# Electron affinity and band gap for a set of films with (110) faces

The electron affinity and band gap of 19 films with (110) faces were calculated with PBE in PySCF 2.15.1, and the results are collected in the following table. The calculations were performed on structures relaxed beforehand with PBEsol.

| crystal | crystal structure | film | electron affinity (eV) | band gap (eV) |
|---|---|---|---|---|
| ZnS(110) | zinc blende | 15.2 Å | 3.668 | 2.37 |
| AlN(110) | zinc blende | 4.6 Å | 3.435 | 1.65 |
| CdTe(110) | zinc blende | 9.3 Å | 3.667 | 1.56 |
| PbSe(110) | rock salt | 4.4 Å | 3.214 | 1.51 |
| PbS(110) | rock salt | 8.3 Å | 3.222 | 1.24 |
| VGaS4(110) | Cmcm | 5.6 Å | 3.728 | 0.90 |
| Pb3TeSe2(110) | I4/mmm | 12.5 Å | 3.614 | 0.80 |
| Pb3TeSeS(110) | I4mm | 9.3 Å | 3.663 | 0.73 |
| LaSb(110) | rock salt | 4.6 Å | 3.184 | 0.69 |
| Sb4Te3Se3(110) | P-1 | 7.0 Å | 4.254 | 0.67 |
| In2SbAs(110) | – | 9 Å, Sb at the surface | 3.803 | 0.65 |
| ScIn2N3(110) | – | 11 Å, Sc at the surface | 2.785 | 0.64 |
| GeSnTeSe(110) | P4mm | 11.8 Å | 3.700 | 0.62 |
| BP(110) | – | 10 Å, P at the surface | 5.069 | 0.53 |
| InN(110) | – | 11 Å, In at the surface | 4.802 | 0.45 |
| InAs(110) | zinc blende | 6.4 Å | 4.374 | 0.40 |
| AlIn2N3(110) | – | 11 Å, Al at the surface | 4.844 | 0.35 |
| In2PN(110) | – | 8 Å, N at the surface | 4.612 | 0.21 |
| TiNiSn(110) | half-Heusler | 4.1 Å | 3.959 | 0.19 |

A larger electron affinity is, for most entries, accompanied by a smaller band gap. Compared with ScIn2N3(110), ZnS(110) combines a larger electron affinity (3.668 eV versus 2.785 eV) with a larger band gap (2.37 eV versus 0.64 eV), contrary to the tendency stated above. CdTe(110) and LaSb(110) form another such case. With 3.667 eV, CdTe(110) has a larger electron affinity than LaSb(110) with 3.184 eV, but its band gap is larger, at 1.56 eV against 0.69 eV. For the crystals that contain lead, 4 in number, the electron affinity averages 3.428 eV. The others average 3.992 eV. Among these crystals, BP(110) has the largest electron affinity (5.069 eV) and ScIn2N3(110) the smallest electron affinity (2.785 eV). ZnS(110) and Pb3TeSeS(110) have nearly the same electron affinity (3.668 eV and 3.663 eV) but clearly different band gaps (2.37 eV and 0.73 eV).